**Formation energy and mean nearest-neighbour distance across crystals that contain silver**

For 17 crystals that contain silver we calculated the formation energy and mean nearest-neighbour distance with r2SCAN in VASP, and the table collects those values.

| crystal | structure | formation energy (eV/atom) | mean nearest-neighbour distance (Å) |
|---|---|---|---|
| GaAgTeSe | P4mm | 0.0860 | 2.851 |
| Cu3Ag3Sn2 | Pmm2 | 0.1009 | 2.761 |
| AgPt2IrMo4 | Pmm2 | −0.1039 | 2.740 |
| Ag2SnBiAsS6 | P312 | −0.2152 | 2.666 |
| In3Ni2Ag | Cmmm | −0.1385 | 2.659 |
| NaIn2AgSe4 | I-4 | −0.7594 | 2.637 |
| ZnAg2SiTe4 | I-4 | −0.2334 | 2.617 |
| Cu5AgSn6 | P-3m1 | 0.0264 | 2.617 |
| NbCo2Ag | Heusler | 0.2633 | 2.595 |
| Ag2S | P2_12_12_1 | −0.1062 | 2.572 |
| CuAgHgSnSe4 | Aem2 | −0.2485 | 2.507 |
| AgSbS2 | Pnma | −0.2539 | 2.483 |
| ZnCuAgSiSe4 | I-4 | −0.4520 | 2.381 |
| BeAg2GeS4 | I-42m | −0.4896 | 2.257 |
| Ag3PS4 | I-42m | −0.2641 | 2.244 |
| ZnAgSbO4 | I-4 | −1.1352 | 1.969 |
| AgGeBO4 | I-4 | −1.7236 | 1.643 |

Among these crystals, GaAgTeSe has the largest mean nearest-neighbour distance, 2.851 Å, while AgGeBO4 has the smallest, 1.643 Å. Now compare formation energy with mean nearest-neighbour distance: crystals with a higher formation energy mostly have a larger mean nearest-neighbour distance too. If you compare NbCo2Ag with Ag2SnBiAsS6, it goes against the trend. NbCo2Ag has the higher formation energy (0.2633 eV/atom against −0.2152 eV/atom), and still its mean nearest-neighbour distance (2.595 Å) is smaller than that of Ag2SnBiAsS6 (2.666 Å).